### Crystals of space group Pmmm that contain oxygen: net spin moments per atom

We calculated the net spin moments per atom of 9 crystals of space group Pmmm that contain oxygen with PBE, using CP2K 2026.2. The results are shown in the table below. The crystal structures used here were relaxed beforehand with a different method, PBEsol. The mean atomic mass in the table comes from the formula of each crystal, not from the calculations.

| crystal | net moment per atom (μB) | mean atomic mass (u) |
|---|---|---|
| SrMnCO2 | 0.000 | 37.3 |
| Nb2VWO8 | 0.215 | 45.7 |
| BaSrTiMnO6 | 0.300 | 42.4 |
| KHf2FeO6 | 0.370 | 54.8 |
| CdFePb2O4 | 0.393 | 80.8 |
| CaFePb2O4 | 0.411 | 71.8 |
| SrMgMn2O5 | 0.758 | 33.5 |
| SrCaMn2O5 | 0.763 | 35.3 |
| BaSrMn2O5 | 0.784 | 46.1 |

The net spin moment per atom and the mean atomic mass show no clear connection in these results.